## Density of states near the Fermi level and work function of films that contain lead

The table lists density of states near the Fermi level and work function for 14 films that contain lead, calculated with PBE in GPAW 26.7.0. Atomic positions and cell parameters were taken from a preceding PBEsol relaxation.

| crystal | crystal structure | film | DOS within 0.2 eV of the Fermi level (states/eV per atom) | work function (eV) |
|---|---|---|---|---|
| LaMg2Ag4Pb(110) | – | 10 Å, Pb at the surface | 0.322 | 3.70 |
| BaHgPb(001) | C2/m | 18.3 Å | 0.389 | 2.78 |
| Pt4Si2GePb(100) | – | 7 Å, Pb at the surface | 0.410 | 4.35 |
| SrPb(010) | Cmcm | 6.1 Å | 0.430 | 2.26 |
| PbBi(110) | P4/mmm | 4.9 Å | 0.447 | 3.35 |
| SiGe2Pb(11-20) | R3m | 6.3 Å | 0.505 | 4.64 |
| SnPb(11-20) | R-3m | 10.2 Å | 0.545 | 3.76 |
| SiGePbC(11-20) | R3m | 5.7 Å | 0.546 | 4.52 |
| TaPbSe2(11-20) | P-6m2 | 5.1 Å | 0.550 | 4.34 |
| RhPb2(101) | I4/mcm | 11.0 Å | 0.628 | 3.98 |
| Cs2SnPbTe4(100) | – | 7 Å, Cs at the surface | 0.652 | 1.55 |
| Tl2SnPbTe4(100) | – | 7 Å, Tl at the surface | 0.698 | 4.30 |
| Zr3PbSb2(001) | – | 8 Å, Pb at the surface | 0.841 | 3.81 |
| Sc2ZnPb(110) | P4/mmm | 9.8 Å | 1.089 | 3.91 |

The largest value of work function is found for SiGe2Pb(11-20), the smallest for Cs2SnPbTe4(100). The two values are 4.64 eV and 1.55 eV. Work function and density of states near the Fermi level do not follow each other in any evident way here. RhPb2(101) and Sc2ZnPb(110) have nearly the same work function (3.98 eV and 3.91 eV) but clearly different densities of states near the Fermi level (0.628 states/eV per atom and 1.089 states/eV per atom).